# Computed Debye temperature, longitudinal speed of sound and mean nearest-neighbour distance for crystals that contain tellurium

The table lists the Debye temperature, longitudinal speed of sound and mean nearest-neighbour distance of 9 crystals that contain tellurium, all calculated with PET-OMat-S in UPET 0.3.1.

```
crystal,structure,elastic Debye temperature (K),longitudinal speed of sound (km/s),mean nearest-neighbour distance (Å)
Zn2HgTe3,I-4m2,180.6,3.199,2.718
Mg2Hg2Te3S,Pmm2,165.5,3.156,2.679
HfTi2Te3,P-62c,319.8,4.599,2.829
CdHgTeS,R3m,136.7,2.881,2.658
Mg4As2Te,P-6m2,193.9,4.086,2.605
WTeO6,P2_1,564.0,6.505,1.921
CdTe,rock salt,185.8,3.160,3.068
MgTe,zinc blende,158.1,3.369,2.820
Zn3Cd3TeSe3S2,P31m,221.6,3.876,2.495
```

Taken over the whole table, a higher longitudinal speed of sound is mostly found together with a higher Debye temperature. An exception is CdTe against MgTe: CdTe has the higher Debye temperature of the two (185.8 K against 158.1 K), yet its longitudinal speed of sound of 3.160 km/s is lower than that of MgTe (3.369 km/s). Among these crystals, WTeO6 has the highest Debye temperature, at 564.0 K, while CdHgTeS has the lowest, at 136.7 K.